### Crystals of three elements and their calculated density, elastic constant C13 and shear modulus

What you see in the table are the density, elastic constant C13 and shear modulus of 11 crystals of three elements, calculated with SevenNet-0 using SevenNet 0.13.0.

| crystal | structure | density (g/cm³) | C13 (GPa) | shear modulus (GPa) |
|---|---|---|---|---|
| Rb2Ba3Sr3 | R3m | 2.8 | 8.40 | 5.46 |
| Al2Pt8Te | P4/mmm | 15.7 | 119.84 | 22.59 |
| LiTaSe2 | P6_3/mmc | 7.8 | 27.60 | 24.04 |
| In5Sb2P3 | I-4m2 | 5.0 | 34.37 | 14.43 |
| Zr10Al3As3 | P-62m | 6.2 | 76.18 | 26.34 |
| TlBiF4 | P-42_1m | 5.9 | 27.51 | 7.98 |
| ScGaN2 | P3m1 | 4.5 | 113.62 | 50.82 |
| NbMoN2 | P-6m2 | 8.4 | 235.33 | 70.48 |
| Sc4HgPb | P-6m2 | 6.9 | 45.97 | 10.54 |
| Zn3Te2Se | I-4m2 | 5.3 | 39.40 | 16.76 |
| Sr4Hf3O10 | I4/mmm | 6.9 | 78.66 | 80.68 |

Of all the crystals here, Sr4Hf3O10 has the highest shear modulus, at 80.68 GPa, and Rb2Ba3Sr3 has the lowest, at 5.46 GPa. Roughly speaking, the crystals that have the higher elastic constant C13 are also the ones with the higher shear modulus, though there are exceptions.

One pair that breaks the pattern is Sc4HgPb and LiTaSe2. The elastic constant C13 of Sc4HgPb is 45.97 GPa and that of LiTaSe2 is 27.60 GPa, yet the shear modulus of Sc4HgPb, 10.54 GPa, is lower than the 24.04 GPa of LiTaSe2. Comparing Al2Pt8Te with Zr10Al3As3 likewise goes against the trend. With 119.84 GPa, Al2Pt8Te has a higher elastic constant C13 than Zr10Al3As3 at 76.18 GPa, but Al2Pt8Te ends up with a shear modulus of 22.59 GPa, which is lower than the 26.34 GPa we get for Zr10Al3As3.